## Computed band gap on the k-point mesh and net spin moment per atom across crystals of space group P2_1 that contain fluorine

We ran r2SCAN calculations in VASP for 9 crystals of space group P2_1 that contain fluorine, and the table shows the resulting band gap on the k-point mesh and net spin moment per atom. We started from structures that had been relaxed with PBE+U. Gaps under 0.1 eV are given as zero. Mean atomic masses are taken from the formulas and are not part of the calculated output.

\begin{tabular}{lrrr}
\hline
crystal & mean atomic mass (u) & gap on the k-point mesh (eV) & net moment per atom (μB) \\
\hline
Ba2NiPdF9 & 46.98 & 0.00 & 0.00 \\
TlFeOF3 & 55.54 & 0.00 & 0.00 \\
Sr2Fe2F9 & 35.22 & 0.00 & 0.04 \\
Ba2GaNiF9 & 44.16 & 3.29 & 0.15 \\
Sr2GaNiF9 & 36.51 & 3.26 & 0.15 \\
LiVOF3 & 21.81 & 0.42 & 0.17 \\
Sr2FeCuF9 & 35.82 & 1.29 & 0.31 \\
LiMnOF3 & 22.48 & 1.36 & 0.50 \\
V2CrO3F3 & 28.76 & 0.21 & 0.78 \\
\hline
\end{tabular}

Averaged over the 4 crystals that contain oxygen, the net spin moment per atom is 0.36 μB. For the remaining crystals it is 0.13 μB. Looking at mean atomic mass and net spin moment per atom side by side, most crystals with a higher mean atomic mass show a smaller net spin moment per atom. An example that goes the other way: the mean atomic mass of V2CrO3F3 (28.76 u) is higher than that of LiVOF3 (21.81 u), and still V2CrO3F3 has a larger net spin moment per atom, 0.78 μB compared with 0.17 μB.